Below are 8 crystals of space group P2_1 that contain nitrogen with their density, lattice parameter b and lattice parameter a. All values were calculated with PBEsol in Quantum ESPRESSO 7.5.

| crystal | density (g/cm³) | b (Å) | a (Å) |
|---|---|---|---|
| HfNbNO3 | 8.35 | 5.08 | 5.0324 |
| AlGaInN3 | 5.73 | 5.28 | 5.6638 |
| AlInBN3 | 5.45 | 4.84 | 5.3167 |
| Ga4AsPN2 | 5.44 | 5.75 | 6.2466 |
| YAlInN3 | 5.34 | 5.33 | 6.0478 |
| Mg2SiSnN4 | 4.30 | 5.14 | 5.6269 |
| Mg2SiGeN4 | 3.80 | 5.08 | 5.3917 |
| SiGeN2O | 3.72 | 4.99 | 5.3726 |

Broadly, the larger the lattice parameter b, the larger the lattice parameter a, though the rule is not strict. HfNbNO3 has a larger lattice parameter b than SiGeN2O (5.08 Å against 4.99 Å), but its lattice parameter a, 5.0324 Å, is smaller than that of SiGeN2O, 5.3726 Å. The lattice parameter a ranges from 5.0324 Å for HfNbNO3 up to 6.2466 Å for Ga4AsPN2. Calculations of this kind can't tell us whether all of these crystals can actually be made, and some of them exist only on paper.